## Effective hole mass, effective electron mass and minimum direct gap for a set of crystals of space group P3m1

The table below lists the effective hole mass, effective electron mass and minimum direct gap of 6 crystals of space group P3m1, all calculated with AM05 in Quantum ESPRESSO. The geometries used here come from an earlier relaxation with PBEsol.

<table>
<tr><th>crystal</th><th>hole mass (mₑ)</th><th>electron mass (mₑ)</th><th>minimum direct gap (eV)</th></tr>
<tr><td>Zn4TeS3</td><td>0.274</td><td>0.14</td><td>0.3</td></tr>
<tr><td>CaZnCdSe3</td><td>0.496</td><td>0.12</td><td>1.0</td></tr>
<tr><td>ZnBeCdSe3</td><td>0.312</td><td>0.12</td><td>1.1</td></tr>
<tr><td>NaLi5As2</td><td>0.441</td><td>0.33</td><td>1.2</td></tr>
<tr><td>Mg4TeS3</td><td>0.472</td><td>0.25</td><td>1.4</td></tr>
<tr><td>LaY3O6</td><td>1.098</td><td>0.94</td><td>4.3</td></tr>
</table>

The 3 crystals that contain zinc have a mean effective electron mass of 0.13 mₑ, against 0.51 mₑ for the rest. Crystals with a larger minimum direct gap tend to have a larger effective electron mass as well, though the trend is not strict. This does not hold for ZnBeCdSe3 and Zn4TeS3: the minimum direct gap of ZnBeCdSe3 is larger (1.1 eV compared with 0.3 eV), but its effective electron mass is smaller, 0.12 mₑ against 0.14 mₑ.